## Computed minimum direct gaps for crystals of space group P3m1

Below are 19 crystals of space group P3m1 with their minimum direct gaps. We computed them with PBE, using FLEUR. Geometries were taken from an earlier relaxation with PBEsol. Unlike the other columns, the mean atomic mass follows directly from the formula.

| crystal | minimum direct gap (eV) | mean atomic mass (u) |
|---|---|---|
| ZnCd2Te2Se | 0.45 | 104.1 |
| Cd4TeSe3 | 0.19 | 101.8 |
| Zn2CdTe2Se | 0.24 | 96.2 |
| Cd2HgSeS2 | 0.22 | 94.8 |
| Zn3Te2S | 0.46 | 80.6 |
| MgCdHgS3 | 0.80 | 72.2 |
| Mg2ZnCdSe4 | 1.32 | 67.8 |
| Zn4TeS3 | 0.32 | 60.7 |
| SrSnCO | 0.74 | 58.6 |
| Al2GaAs3 | 1.08 | 58.1 |
| Zn6BeHgS8 | 1.32 | 53.6 |
| B3Sb2P | 0.97 | 51.2 |
| MgZn2SeS2 | 1.85 | 49.7 |
| Zn2BeSeS2 | 2.14 | 47.1 |
| ScGaInN3 | 1.80 | 45.3 |
| Mg2ZnCdS4 | 2.01 | 44.3 |
| Mg2ZnCdO4 | 1.03 | 36.3 |
| Al2GaN3 | 2.96 | 27.6 |
| YAl5N6 | 2.67 | 25.7 |

Crystals with a larger minimum direct gap mostly have a lower mean atomic mass. Not all crystals follow this. MgZn2SeS2 has a larger minimum direct gap than Mg2ZnCdO4, 1.85 eV against 1.03 eV. Its mean atomic mass, 49.7 u, is still higher than the 36.3 u of Mg2ZnCdO4.

Going down the group, the minimum direct gap goes up and down: Mg2ZnCdO4 1.03 eV, Mg2ZnCdS4 2.01 eV, Mg2ZnCdSe4 1.32 eV. For the 3 crystals that contain nitrogen, the minimum direct gap averages 2.48 eV. The remaining crystals average 0.95 eV.